# Minimum direct gaps results for crystals that contain niobium

The table below lists the minimum direct gaps of 16 crystals that contain niobium, calculated with HSEsol in VASP. All calculations used structures previously relaxed at the PBEsol level. The mean atomic mass was not a result of the calculations. It followed from the chemical formula.

```
crystal                minimum direct gap (eV)  mean atomic mass (u)
TaNbV2O10 (P4)                            3.08                 38.27
Li2NbSbO6 (P4/mmm)                        3.54                 32.45
LuNbO4 (P2/c)                             5.18                 55.31
Na2NbSbO6 (P4/mmm)                        3.31                 35.66
LiNbO2 (P6_3/mmc)                         2.39                 32.96
Ba2ScNbO6 (P4/mmm)                        1.81                 50.85
LaNbO4 (P2/c)                             5.16                 49.30
NaNb2AgO6 (R3)                            3.36                 41.27
NbCoSi (half-Heusler)                     1.89                 59.97
Ba3Nb2PbO9 (P6_3/mmc)                     3.92                 63.27
NbN (I4_1md)                              1.13                 53.46
NbCoO4 (C2/m)                             3.20                 35.97
KNaNb2O6 (R3)                             3.50                 34.39
K2NbSbO6 (P4/mmm)                         2.76                 38.89
YNbO4 (P2/c)                              5.27                 40.97
RbNbO3 (Amm2)                             4.36                 45.27
```

The upper end of the minimum direct gap range was 5.27 eV, for YNbO4. The lower end was 1.13 eV, for NbN. The mean atomic mass did not follow the minimum direct gap in any evident way. For Li2NbSbO6 3.54 eV, Na2NbSbO6 3.31 eV, K2NbSbO6 2.76 eV, with one element moving down its group, each step gave a lower minimum direct gap.